### Mean nearest-neighbour distance and work function for a set of films with (110) faces

In VASP 6.6.1, we ran r2SCAN calculations on 14 films with (110) faces. The table holds the resulting mean nearest-neighbour distance and work function.

| crystal | crystal structure | film | mean nearest-neighbour distance (Å) | work function (eV) |
|---|---|---|---|---|
| SrB6(110) | Pm-3m | 11.9 Å | 1.88 | 4.88 |
| RhO2(110) | rutile | 6.3 Å | 1.94 | 6.64 |
| NiSi(110) | Pmmn | 8.8 Å | 2.30 | 4.83 |
| AlNiCu(110) | I4mm | 10.3 Å | 2.42 | 4.88 |
| Al2CoNi(110) | P4/mmm | 4.0 Å | 2.45 | 4.80 |
| NbAlNi2(110) | Heusler | 8.4 Å | 2.47 | 4.33 |
| NbAlRu2(110) | P4/mmm | 6.5 Å | 2.60 | 4.66 |
| TiRu(110) | CsCl type | 12.9 Å | 2.61 | 4.49 |
| Ta3Ru(110) | P4/mmm | 6.8 Å | 2.71 | 4.58 |
| LiHg(110) | CsCl type | 11.5 Å | 2.83 | 3.69 |
| ScZn(110) | CsCl type | 7.0 Å | 2.86 | 4.01 |
| LuAu(110) | CsCl type | 12.3 Å | 2.97 | 3.62 |
| LaSe(110) | rock salt | 8.5 Å | 2.99 | 2.35 |
| LaTe(110) | rock salt | 11.3 Å | 3.18 | 2.69 |

On the whole, the work function falls as the mean nearest-neighbour distance rises: where the mean nearest-neighbour distance is larger, the work function is mostly smaller. One exception is Ta3Ru(110), whose mean nearest-neighbour distance of 2.71 Å is larger than the 2.47 Å of NbAlNi2(110), whilst its work function, 4.58 eV, is larger than 4.33 eV. Of all crystals in the table, LaTe(110) has the largest mean nearest-neighbour distance (3.18 Å), and SrB6(110) has the smallest mean nearest-neighbour distance (1.88 Å).